### Outward shift of the neighbours, maximum shift of a host atom and defect formation energy for a set of point defects in crystals that contain antimony

For this report I calculated the outward shift of the neighbours, maximum shift of a host atom and defect formation energy of 17 point defects in crystals that contain antimony, using PBEsol in the unnamed plane-wave code, and the results are gathered in the table below.

| crystal | crystal structure | defect | mean outward shift of neighbours (Å) | max. shift of a host atom (Å) | defect formation energy (eV) |
|---|---|---|---|---|---|
| Al5In2Sb6As | Cm | In vacancy (site 2 of 2), cell of 27 atoms | -0.454 | 0.520 | 2.3 |
| GaIn2Sb3 | P3m1 | In vacancy (site 2 of 2), cell of 23 atoms | -0.445 | 0.468 | 2.1 |
| AlIn4Sb2P3 | R3m | P vacancy (site 2 of 3), cell of 29 atoms | -0.421 | 0.651 | 2.4 |
| Ga4In2Sb3P3 | Pmm2 | Ga-on-Sb antisite (site 2 of 2), cell of 24 atoms | -0.162 | 0.238 | 0.8 |
| Al2Ga2SbAs3 | Amm2 | As-on-Sb antisite, cell of 48 atoms | -0.139 | 0.153 | -0.8 |
| Al3Ga3SbAs5 | P3m1 | As-on-Sb antisite, cell of 48 atoms | -0.129 | 0.162 | -0.6 |
| Ga2SbAs | R3m | As-on-Sb antisite (site 1 of 2), cell of 32 atoms | -0.118 | 0.121 | -0.4 |
| AlGaInSb2P | C222_1 | P vacancy, cell of 23 atoms | -0.109 | 0.919 | 2.6 |
| Bi5SbTe9 | – | Bi-on-Te antisite (site 7 of 9), sheet, cell of 30 atoms | -0.086 | 0.120 | 1.2 |
| Al2Ga3Sb4As | Imm2 | Ga-on-Al antisite (next to 2 As and 2 Sb), cell of 50 atoms | -0.005 | 0.012 | 0.1 |
| AlGa3Sb4 | Cm | Al-on-Ga antisite (site 4 of 4), cell of 32 atoms | 0.013 | 0.015 | 0.0 |
| Cu2Ag10Sn3Sb | Pm | Sb-on-Sn antisite (site 3 of 3), cell of 32 atoms | 0.019 | 0.037 | 0.3 |
| Al4SbAs3 | P-42m | Al-on-As antisite (site 2 of 2), +1.5% biaxial strain in the (001) plane, cell of 64 atoms | 0.095 | 0.191 | 3.2 |
| SrZnSbF | P4/nmm | F vacancy, cell of 31 atoms | 0.096 | 0.097 | 6.1 |
| Al2SbP | P3m1 | Sb-on-P antisite, cell of 36 atoms | 0.204 | 0.223 | 0.7 |
| Ga4Sb3As | P-43m | Sb-on-Ga antisite, cell of 32 atoms | 0.252 | 0.471 | 1.7 |
| K2ZrSb2S6 | P-3 | Sb vacancy, cell of 32 atoms | 0.272 | 0.543 | 2.5 |

The Sb vacancy in K2ZrSb2S6 comes out with the largest outward shift of the neighbours in the table, 0.272 Å, whilst the In vacancy in Al5In2Sb6As has the smallest outward shift of the neighbours, -0.454 Å. Knowing the maximum shift of a host atom of a crystal in this table does not say much about its outward shift of the neighbours. Although the maximum shift of a host atom of the In vacancy in GaIn2Sb3 (0.468 Å) is very close to that of the Sb-on-Ga antisite in Ga4Sb3As (0.471 Å), the outward shift of the neighbours is quite different: -0.445 Å against 0.252 Å.